**Density, mean nearest-neighbour distance and formation energy across crystals of space group I4mm that contain oxygen**

The density, mean nearest-neighbour distance and formation energy below were calculated for 11 crystals of space group I4mm that contain oxygen with MACE-MPA-0, using MACE.

```
crystal    density (g/cm³)  mean nearest-neighbour distance (Å)  formation energy (eV/atom)
SrSn2PbO6             7.39                                 2.18                       -1.93
BaCaHf2O6             7.21                                 2.18                       -3.48
BaTi2PbO6             6.27                                 2.03                       -2.85
Sr3HfGeO7             6.24                                 2.12                       -2.94
ZrTi2N2O              5.91                                 2.12                       -1.95
CaLaAlO4              5.21                                 2.06                       -3.35
SrScGaO4              4.99                                 1.97                       -2.65
TaSbO5                4.79                                 1.91                       -2.08
TaNbO5                4.33                                 1.92                       -2.76
CaYScO4               4.13                                 2.07                       -3.33
KNa2AgO2              3.24                                 2.25                       -1.09
```

Across these crystals, density and formation energy do not follow each other in any clear way. Mean formation energy: -3.39 eV/atom for the 3 crystals that contain calcium, -2.28 eV/atom for the others.

Calculations of this kind do not show whether all of these crystals can be made, and some exist only on paper.